## Table of energy above the bulk, mean nearest-neighbour distance, layer spacing and work function, sheets that contain titanium

The following table contains the energy above the bulk, mean nearest-neighbour distance, layer spacing and work function of 10 sheets that contain titanium. All values are calculated, using PBE+D3(BJ) in the unnamed plane-wave code.

```
crystal	form	energy above the bulk (J/m²)	mean nearest-neighbour distance (Å)	layer spacing (Å)	work function (eV)
ZrTiTe4	2 layers	0.63	2.80	6.5165	4.9
TiTe2	3 layers	0.68	2.75	6.4440	4.8
TiCrI6	2 layers	0.29	2.74	6.5405	4.7
TiVTe4	2 layers	0.66	2.71	6.4480	4.8
TiSnSe4	4 layers	0.46	2.59	5.9236	5.7
ZrTiSe4	4 layers	0.55	2.59	5.9638	5.4
TiSe2	2 layers	0.60	2.54	5.9334	5.3
TiSnSe3S	2 layers	0.40	2.54	5.9745	5.7
HfTiSe2S2	2 layers	0.49	2.50	5.8832	5.5
TiSnS4	4 layers	0.44	2.47	5.5972	6.3
```

ZrTiTe4 shows the largest mean nearest-neighbour distance, 2.80 Å, whereas TiSnS4 shows the smallest, 2.47 Å. Crystals with a larger layer spacing tend to have a larger mean nearest-neighbour distance as well. The tendency does not hold for TiSnSe3S and TiSnSe4. Although the layer spacing of TiSnSe3S is larger (5.9745 Å, compared with 5.9236 Å), its mean nearest-neighbour distance of 2.54 Å is smaller than the 2.59 Å of TiSnSe4.